# Computed basal-plane product of resistivity and mean free path, Drude plasma energy, mean nearest-neighbour distance and density for crystals of three elements

This table lists the basal-plane product of resistivity and mean free path, Drude plasma energy, mean nearest-neighbour distance and density of 10 crystals of three elements, calculated with PBEsol in VASP.

```
crystal            basal-plane product of resistivity and mean free path (×10⁻¹⁶ Ω m²)  Drude plasma energy (eV)  mean nearest-neighbour distance (Å)  density (g/cm³)
Al2CuPt (P4/mmm)                                                                  10.0                       7.4                                2.619             9.49
Cu2SnSb (P-6m2)                                                                    9.2                       7.2                                2.599             8.18
Al3NiRu2 (P4/mmm)                                                                  8.0                       5.4                                2.540             7.41
Cu2AgSb (P-6m2)                                                                    8.3                       7.6                                2.536             8.52
Al3CoRu2 (P-3m1)                                                                   8.8                       5.5                                2.513             7.51
Co2NiPt (P4mm)                                                                     9.9                       5.3                                2.438            13.13
Hf2PC (P-3m1)                                                                     12.6                       3.7                                2.390            11.24
ZnCu2P2 (I4/mmm)                                                                   9.2                       6.0                                2.387             5.93
Ti2NbC3 (P-3m1)                                                                   13.0                       5.0                                2.168             6.04
HfCrC (P3m1)                                                                       9.4                       3.2                                2.077            10.70
```

At 7.6 eV, the Drude plasma energy of Cu2AgSb is the highest Drude plasma energy here. The lowest Drude plasma energy is that of HfCrC, at 3.2 eV. The mean nearest-neighbour distance and the Drude plasma energy mostly move together, so a larger mean nearest-neighbour distance usually means a higher Drude plasma energy. Compare Cu2SnSb with Cu2AgSb. Although the mean nearest-neighbour distance of Cu2SnSb is larger (2.599 Å against 2.536 Å), its Drude plasma energy is lower, at 7.2 eV against 7.6 eV. A further case is Al3NiRu2 compared with ZnCu2P2. With 2.540 Å against 2.387 Å, the mean nearest-neighbour distance of Al3NiRu2 is larger, yet its Drude plasma energy is lower: 5.4 eV for Al3NiRu2 and 6.0 eV for ZnCu2P2. On average, the Drude plasma energy is 4.0 eV for the 3 crystals that contain carbon and 6.3 eV for the rest.